**The effective electron masses of crystals that contain aluminium as calculated**

The effective electron masses shown in the table for 13 crystals that contain aluminium are not measured but computed, using PBE as implemented in GPAW 26.7.0. The structures used here were not relaxed with the same method but had been relaxed beforehand with PBEsol. The mean atomic mass requires no calculation of the crystal at all, since it follows from the formula.

```
crystal,structure,mean atomic mass (u),electron mass (mₑ)
ScAlO3,Cm,24.0,1.97
Al5GaN6,P3m1,24.1,0.30
GaAlN2,P3m1,31.2,0.25
AlGa2InO6,Cm,37.7,0.26
AlInO3,R3,38.0,0.28
LuYAl2O6,R32,41.4,1.47
AlGaInN3,Cc,42.3,0.17
AlGaIn2S6,R3,51.9,0.11
AlGaBi2O6,R3,61.1,0.50
Al2Ga2SbAs2P,Cm,62.0,0.10
Al2Ga3As5,Imm2,63.8,0.07
Al3InSbAs3,Ima2,67.8,0.09
AlGaInAs3,Cm,72.7,0.05
```

As a tendency, the crystals whose mean atomic mass is higher show a smaller effective electron mass, even if a few do not fit. AlGaBi2O6 and GaAlN2 run against this tendency. AlGaBi2O6 has the higher mean atomic mass (61.1 u against 31.2 u), while its effective electron mass of 0.50 mₑ is larger than the 0.25 mₑ of GaAlN2. The same reversal appears when LuYAl2O6 is compared with Al5GaN6. The mean atomic mass of LuYAl2O6, 41.4 u, is higher than that of Al5GaN6, 24.1 u, whereas the effective electron mass of LuYAl2O6 is larger, at 1.47 mₑ against 0.30 mₑ. ScAlO3 and Al5GaN6 have nearly the same mean atomic mass, 24.0 u and 24.1 u, yet their effective electron mass differs clearly, at 1.97 mₑ and 0.30 mₑ respectively.